Using PBEsol in VASP 6.6.1, I worked out the work function and surface energy for 12 films with (010) faces, and these calculated values make up the table below.

```
crystal        crystal structure    film  work function (eV)  surface energy (J/m²)
Ga(010)                     Cmce  19.1 Å                 4.7                    1.1
NiPdGe2(010)              Pmn2_1  16.7 Å                 4.7                    1.7
Ta2W(010)                   Fmmm   6.9 Å                 4.9                    2.9
Ni2SiGe(010)              Pmc2_1  17.0 Å                 4.4                    2.3
WMoSi4(010)                 Cmmm   7.8 Å                 4.5                    2.7
NiPdSiGe(010)             P2_1/m   5.1 Å                 4.6                    1.5
WMo(010)                    Pmm2  15.6 Å                 4.8                    3.3
Zn3CdS4(010)                Amm2   4.7 Å                 5.3                    1.5
GdYGe2(010)                 Amm2   4.3 Å                 3.8                    1.8
Zr2HfN3(010)                C2/m   4.8 Å                 3.5                    3.1
Cu3AuSn4(010)               C2/m   4.2 Å                 4.5                    0.9
NiIrGe2(010)              P2_1/m   5.4 Å                 4.8                    1.8
```

I could not find a clear connection between the work function and the surface energy in these results. Of the crystals in the table, Zn3CdS4(010) has the largest work function (5.3 eV) and Zr2HfN3(010) has the smallest work function (3.5 eV).